**Results for point defects in crystals that contain oxygen: gap between filled and empty levels and maximum atomic spin moment**

The table below gives the gap between filled and empty levels and maximum atomic spin moment of 15 point defects in crystals that contain oxygen. All values were calculated with PBE0 in the unnamed plane-wave code. Before these calculations, all structures were relaxed with PBE.

```json
[
  {"crystal": "MgZnW2O8", "crystal structure": "P2", "defect": "W vacancy (site 2 of 2), cell of 23 atoms", "gap between filled and empty levels (eV)": 0.000, "max. spin moment of an atom (μB)": 1.25},
  {"crystal": "BaTi2PbO6", "crystal structure": "Imm2", "defect": "12.5% Fe", "gap between filled and empty levels (eV)": 1.866, "max. spin moment of an atom (μB)": 3.24},
  {"crystal": "TiVP4O14", "crystal structure": "P1", "defect": "V-on-P antisite (site 2 of 4), cell of 40 atoms", "gap between filled and empty levels (eV)": 3.693, "max. spin moment of an atom (μB)": 0.80},
  {"crystal": "ZrHfSi2O8", "crystal structure": "I-4", "defect": "F-doped, cell of 24 atoms", "gap between filled and empty levels (eV)": 1.318, "max. spin moment of an atom (μB)": 0.45},
  {"crystal": "Al3InO6", "crystal structure": "R3", "defect": "Al vacancy (site 1 of 3), cell of 39 atoms", "gap between filled and empty levels (eV)": 1.422, "max. spin moment of an atom (μB)": 0.53},
  {"crystal": "SrCeO3", "crystal structure": "P3m1", "defect": "Sr vacancy, −1.5% biaxial strain in the (0001) plane, cell of 44 atoms", "gap between filled and empty levels (eV)": 0.954, "max. spin moment of an atom (μB)": 0.54},
  {"crystal": "ZrHfTi2O8", "crystal structure": "Pmm2", "defect": "P-doped, cell of 24 atoms", "gap between filled and empty levels (eV)": 2.700, "max. spin moment of an atom (μB)": 0.47},
  {"crystal": "TaAlN2O", "crystal structure": "Cc", "defect": "W-doped, cell of 30 atoms", "gap between filled and empty levels (eV)": 2.396, "max. spin moment of an atom (μB)": 0.27},
  {"crystal": "MnO2", "crystal structure": "P4_2nm", "defect": "P-doped, cell of 36 atoms", "gap between filled and empty levels (eV)": 1.581, "max. spin moment of an atom (μB)": 3.16},
  {"crystal": "SiO2", "crystal structure": "P3_121", "defect": "4.17% Al", "gap between filled and empty levels (eV)": 1.231, "max. spin moment of an atom (μB)": 0.21},
  {"crystal": "YScSi2O7", "crystal structure": "C2", "defect": "Fe-doped, cell of 33 atoms", "gap between filled and empty levels (eV)": 3.045, "max. spin moment of an atom (μB)": 3.06},
  {"crystal": "CsInWMoO8", "crystal structure": "P3m1", "defect": "Cs interstitial, cell of 37 atoms", "gap between filled and empty levels (eV)": 1.491, "max. spin moment of an atom (μB)": 0.15},
  {"crystal": "TiO2", "crystal structure": "Pnnm", "defect": "Ti vacancy, +1.5% biaxial strain in the (100) plane, cell of 47 atoms", "gap between filled and empty levels (eV)": 1.288, "max. spin moment of an atom (μB)": 0.54},
  {"crystal": "Mg3Zn2O5", "crystal structure": "R-3m", "defect": "N-doped, cell of 40 atoms", "gap between filled and empty levels (eV)": 0.000, "max. spin moment of an atom (μB)": 0.57},
  {"crystal": "TiSe2O6", "crystal structure": "P2_1/c", "defect": "Sb-doped, cell of 36 atoms", "gap between filled and empty levels (eV)": 1.723, "max. spin moment of an atom (μB)": 0.16}
]
```

In this table, the gap between filled and empty levels and the maximum atomic spin moment show no clear relation. The mean gap between filled and empty levels is 2.254 eV for the 5 crystals that contain titanium and 1.344 eV for all others.